For this report I calculated the elastic constant C11 and minimum direct gap of 10 crystals that contain sulfur, using rVV10 in the unnamed plane-wave code, and the results are gathered in the table below.

| crystal | structure | C11 (GPa) | minimum direct gap (eV) |
|---|---|---|---|
| SiS2 | CdI2 type | 186 | 1.89 |
| WS2 | P6_3/mmc | 227 | 1.70 |
| WMoS4 | P-6m2 | 216 | 1.40 |
| ZrSn3S8 | P-3m1 | 120 | 1.35 |
| V2Pd3S8 | P-3m1 | 31 | 1.26 |
| PtSn3S8 | P-3m1 | 133 | 1.24 |
| ZrSnSeS3 | P3m1 | 115 | 1.09 |
| InGe2SbS5 | P3m1 | 86 | 0.77 |
| ScGeSb3S7 | P3m1 | 97 | 0.69 |
| In2SeS | P6_3mc | 64 | 0.25 |

The data suggest that the elastic constant C11 tends to increase with the minimum direct gap, even if not every crystal follows this. One exception concerns V2Pd3S8 and ScGeSb3S7. The minimum direct gap is larger for V2Pd3S8 (1.26 eV) than for ScGeSb3S7 (0.69 eV), while the elastic constant C11 of V2Pd3S8, at 31 GPa, is lower than that of ScGeSb3S7, at 97 GPa. V2Pd3S8 (minimum direct gap 1.26 eV) and PtSn3S8 (minimum direct gap 1.24 eV) are nearly identical in minimum direct gap but not in elastic constant C11, which is 31 GPa and 133 GPa respectively. WS2 comes out with the highest elastic constant C11 in the table, 227 GPa, whilst V2Pd3S8 has the lowest elastic constant C11, 31 GPa.